Results for sheets that contain indium: mean nearest-neighbour distance and band gap

This entry records the mean nearest-neighbour distance and band gap of 7 sheets that contain indium. The values came from PBEsol calculations run in GPAW.

| crystal | mean nearest-neighbour distance (Å) | band gap (eV) |
|---|---|---|
| Al2In4Te3Se3 | 2.605 | 1.7 |
| AlIn5Te3Se3 | 2.648 | 1.4 |
| GaIn2Sb3Se9 | 2.694 | 0.7 |
| InBiTe2Se | 2.936 | 0.6 |
| In3Sb3Te6SeS2 | 2.832 | 0.5 |
| GaIn2Se4 | 2.570 | 0.0 |
| ScInGeTe4 | 2.823 | 0.0 |

Across these crystals, the mean nearest-neighbour distance showed no clear dependence on the band gap.